### The lattice parameter a and density of crystals of space group R-3m that contain selenium

None of the values in this table are measured. The lattice parameter a and density of these 9 crystals of space group R-3m that contain selenium come from revPBE+D3(BJ) calculations carried out in CP2K.

| crystal | a (Å) | density (g/cm³) |
|---|---|---|
| AuBiSe2 | 4.1358 | 10.09 |
| CuBiSe2 | 3.9752 | 8.37 |
| AgBiSe2 | 4.1358 | 8.32 |
| Bi2Se3 | 4.1284 | 7.93 |
| ZnPbSe2 | 3.9918 | 7.77 |
| InBiSe2 | 4.2267 | 7.33 |
| Cd2TeSe | 4.0860 | 7.31 |
| In2Se3 | 3.9686 | 6.32 |
| NaBiSe2 | 4.1529 | 6.29 |

The lattice parameter a and the density of these crystals do not follow each other in any clear way. AuBiSe2 and Bi2Se3 have nearly the same lattice parameter a, 4.1358 Å and 4.1284 Å, but clearly different densities: 10.09 g/cm³ and 7.93 g/cm³.

If we sort the table by lattice parameter a, InBiSe2 comes out on top with 4.2267 Å and In2Se3 at the bottom with 3.9686 Å. The 6 crystals that contain bismuth have a mean lattice parameter a of 4.1258 Å. For the others the mean is 4.0155 Å.